## Selenium-doped crystals that contain chlorine: distance to the site's neighbours, substitution energy, maximum atomic spin moment and gap between filled and empty levels

The table lists the distance to the site's neighbours, substitution energy, maximum atomic spin moment and gap between filled and empty levels of 8 selenium-doped crystals that contain chlorine. All values were calculated with r2SCAN in VASP 6.6.1.

```
crystal    crystal structure                             defect  mean distance to neighbours (Å)  substitution energy (eV)  max. spin moment of an atom (μB)  gap between filled and empty levels (eV)
CaCl2                   Pnnm         Se-doped, cell of 24 atoms                           2.9028                     3.075                             0.527                                      1.32
CdCl2                      –  Se-doped, sheet, cell of 36 atoms                           2.6882                     2.676                             0.487                                      0.88
KFeCl4                P2_1/c         Se-doped, cell of 24 atoms                           2.2845                     2.529                             3.906                                      0.87
TlCl                    Cmcm         Se-doped, cell of 24 atoms                           3.1234                     2.607                             0.359                                      0.19
MnH4Cl2O2               C2/m         Se-doped, cell of 36 atoms                           2.2387                     2.494                             4.549                                      0.05
Na3ClO                 Pm-3m         Se-doped, cell of 40 atoms                           3.0929                     2.426                             0.135                                      0.00
Na6BrClO2              Fm-3m         Se-doped, cell of 40 atoms                           3.0991                     2.126                             0.129                                      0.00
NaCl               rock salt         Se-doped, cell of 32 atoms                           2.8998                     3.771                             0.486                                      0.00
```

The maximum atomic spin moment generally decreases with increasing distance to the site's neighbours. This holds for most, though not necessarily all, of the crystals. Se-doped CaCl2 and Se-doped CdCl2 run against this trend. Se-doped CaCl2 has the larger distance to the site's neighbours (2.9028 Å against 2.6882 Å). Yet its maximum atomic spin moment is larger, at 0.527 μB against 0.487 μB. The defect energies refer to neutral defects. Atoms are taken from or given to the pure elements.